### Surface energy and net spin moment per atom in films that contain arsenic

For 7 films that contain arsenic, the surface energy and net spin moment per atom given below were calculated with PBE using SIESTA 5.4.2.

| crystal | crystal structure | film | surface energy (J/m²) | net moment per atom (μB) |
|---|---|---|---|---|
| CrAs(010) | Pnma | 3.6 Å | 0.779 | 1.4 |
| LiMnAsO4(100) | I-4 | 12.4 Å | 0.619 | 0.7 |
| NiAs2O6(11-20) | P-31m | 9.7 Å | 1.109 | 0.2 |
| BaCoCuAs2(100) | I-4m2 | 8.3 Å | 0.761 | 0.2 |
| SrCoNiAs2(100) | I-4m2 | 8.1 Å | 0.899 | 0.1 |
| CoAs(010) | Pnma | 3.5 Å | 0.676 | 0.0 |
| CaCo2As2(101) | I4/mmm | 7.5 Å | 1.086 | 0.0 |

Averaged over the 4 crystals that contain cobalt, the net spin moment per atom is 0.1 μB, compared with 0.8 μB for the rest. No consistent connection between net spin moment per atom and surface energy appears in the table.